# Calculated density, basal-plane phonon-limited resistivity at 300 K, product of resistivity and mean free path and volume per atom of crystals of two elements

For each of 8 crystals of two elements, the table shows the density, basal-plane phonon-limited resistivity at 300 K, product of resistivity and mean free path and volume per atom. These figures were computed with PBEsol, using the unnamed plane-wave code.

```
crystal         density (g/cm³)  basal-plane phonon-limited resistivity at 300 K (μΩ cm)  resistivity × mean free path (×10⁻¹⁶ Ω m²)  volume per atom (Å³)
Pt2Rh (I4/mmm)            18.79                                                      8.9                                       3.401                 14.52
Rh3Mo (P-6m2)             12.06                                                     12.4                                       6.378                 13.93
Al4Cu (I4/mmm)             3.81                                                      4.2                                       7.152                 14.93
Cu3Au (I4/mmm)            12.55                                                      2.8                                       8.024                 12.82
Ag2Au (R-3m)              13.64                                                      2.2                                       9.023                 16.74
In3Au2 (P-3m1)            10.84                                                     15.2                                      10.914                 22.62
InAg5 (R32)               10.45                                                      5.0                                      10.982                 17.33
Zr2Si (I4/mcm)             6.18                                                     29.4                                      19.061                 18.85
```

In most pairs of crystals, the one with the larger volume per atom also has the larger product of resistivity and mean free path. Pt2Rh and Cu3Au go against this. Although Pt2Rh has the larger volume per atom of the two (14.52 Å³ and 12.82 Å³), its product of resistivity and mean free path of 3.401 ×10⁻¹⁶ Ω m² is smaller than the 8.024 ×10⁻¹⁶ Ω m² of Cu3Au. Among these crystals, Zr2Si has the largest product of resistivity and mean free path (19.061 ×10⁻¹⁶ Ω m²) and Pt2Rh the smallest product of resistivity and mean free path (3.401 ×10⁻¹⁶ Ω m²).